Computed densities of states near the Fermi level of crystals of the NiAs type

For 16 crystals of the NiAs type I ran LDA calculations in Quantum ESPRESSO. The table gives the resulting densities of states near the Fermi level. The mean atomic mass is not a calculated result. It follows from the formula.

\begin{tabular}{lrr}
\hline
crystal & mean atomic mass (u) & DOS within 0.2 eV of the Fermi level (states/eV per atom) \\
\hline
TiAs & 61.4 & 0.79 \\
CrSb & 86.9 & 0.66 \\
NbS & 62.5 & 0.65 \\
AlRh & 64.9 & 0.64 \\
CoAs & 66.9 & 0.60 \\
RhAs & 88.9 & 0.57 \\
GeSn & 95.7 & 0.54 \\
PdSb & 114.1 & 0.43 \\
MoP & 63.5 & 0.42 \\
AlAg & 67.4 & 0.33 \\
AuSn & 157.8 & 0.32 \\
HfSe & 128.7 & 0.30 \\
BP & 20.9 & 0.27 \\
LiAu & 102.0 & 0.24 \\
ZnSe & 72.2 & 0.12 \\
SiC & 20.0 & 0.11 \\
\hline
\end{tabular}

The density of states near the Fermi level is highest for TiAs, with 0.79 states/eV per atom, and lowest for SiC, with 0.11 states/eV per atom. The density of states near the Fermi level does not track the mean atomic mass here, as far as I can see. Mean density of states near the Fermi level: 0.65 states/eV per atom for the 3 crystals that contain arsenic, 0.39 states/eV per atom for the rest.